The table lists the basal-plane Drude plasma energy, volume per atom and c-axis product of resistivity and mean free path of 11 crystals of space group P-62m. All values come from calculations with PBEsol in the unnamed plane-wave code.

| crystal | basal-plane Drude plasma energy (eV) | volume per atom (Å³) | c-axis product of resistivity and mean free path (×10⁻¹⁶ Ω m²) |
|---|---|---|---|
| TaN | 3.3 | 11.2 | 36.5 |
| NbN | 3.2 | 11.2 | 31.8 |
| TaAs | 2.7 | 19.5 | 28.1 |
| ScHf5 | 3.5 | 21.7 | 19.8 |
| TaC | 2.9 | 11.9 | 11.0 |
| ScTa5 | 3.2 | 18.6 | 9.0 |
| AlAg5 | 7.0 | 16.3 | 8.7 |
| AlRu5 | 4.4 | 13.4 | 8.4 |
| AlAu5 | 6.8 | 16.6 | 8.1 |
| AlCu5 | 7.5 | 11.7 | 6.8 |
| Rh5Mo | 4.7 | 13.7 | 4.8 |

The basal-plane Drude plasma energy and the c-axis product of resistivity and mean free path mostly run in opposite directions: a higher basal-plane Drude plasma energy usually comes with a smaller c-axis product of resistivity and mean free path. TaN runs against this trend. Its basal-plane Drude plasma energy is higher than that of TaC (3.3 eV against 2.9 eV), yet its c-axis product of resistivity and mean free path is larger (36.5 ×10⁻¹⁶ Ω m² against 11.0 ×10⁻¹⁶ Ω m²).

The mean basal-plane Drude plasma energy is 6.4 eV for the 4 crystals that contain aluminium and 3.4 eV for all other entries. The basal-plane Drude plasma energy drops steadily along AlCu5 7.5 eV, AlAg5 7.0 eV, AlAu5 6.8 eV, where a single element descends its group.